Using UPET with PET-OMat-S, we computed the distance to the site's neighbours and change in volume per atom of 17 point defects in crystals that contain bismuth. The table gives the values.

| crystal | crystal structure | defect | mean distance to neighbours (Å) | change in volume (%) |
|---|---|---|---|---|
| CaMnBiAs | I4/mmm | Ni-doped, +3% biaxial strain in the (001) plane, cell of 40 atoms | 2.46 | -0.6 |
| LiBiO3 | R3c | W-doped, cell of 40 atoms | 1.97 | -1.1 |
| Ga2InBiAs2 | P3m1 | Sn-doped, cell of 24 atoms | 2.79 | -1.9 |
| Ti4Bi2O11 | C2/m | Pb-doped, cell of 34 atoms | 2.55 | 0.7 |
| InBi | P4/nmm | 12.5% Ge | 3.48 | 0.3 |
| Sc2Ni2BiSb | R3m | 14.3% Se | 2.64 | -0.5 |
| AlFe2BiO6 | R3 | Pb-doped, cell of 40 atoms | 2.29 | -0.4 |
| Al3BiO6 | R3 | Ge-doped, cell of 40 atoms | 2.21 | -1.7 |
| Ca2Mg4Bi3As | P3m1 | 8.33% In | 3.29 | 1.1 |
| ScBiSO2 | P-6m2 | P-doped, cell of 30 atoms | 2.96 | 0.3 |
| Al5BiSb4 | I-4m2 | Sn-doped, cell of 50 atoms | 2.65 | -0.3 |
| BiFeO3 | R3c | P-doped, cell of 40 atoms | 2.26 | 1.1 |
| Mg3Bi | Cu3Au type | 12.5% Cd | 3.19 | -1.7 |
| BaLiBi | P-62m | 16.7% Cd | 3.64 | 0.4 |
| Ga4Bi3As | Amm2 | Se-doped, cell of 32 atoms | 2.72 | 1.4 |
| ScBiTeO2 | I4mm | Pb-doped, cell of 25 atoms | 2.49 | 0.6 |
| AlGa3Bi2As2 | Pm | 8.33% Si | 2.59 | 0.1 |

We found no clear connection between the change in volume per atom and the distance to the site's neighbours of these crystals. Averaged over the 7 crystals that contain oxygen, the distance to the site's neighbours was 2.39 Å. For the remaining crystals the mean was 2.94 Å.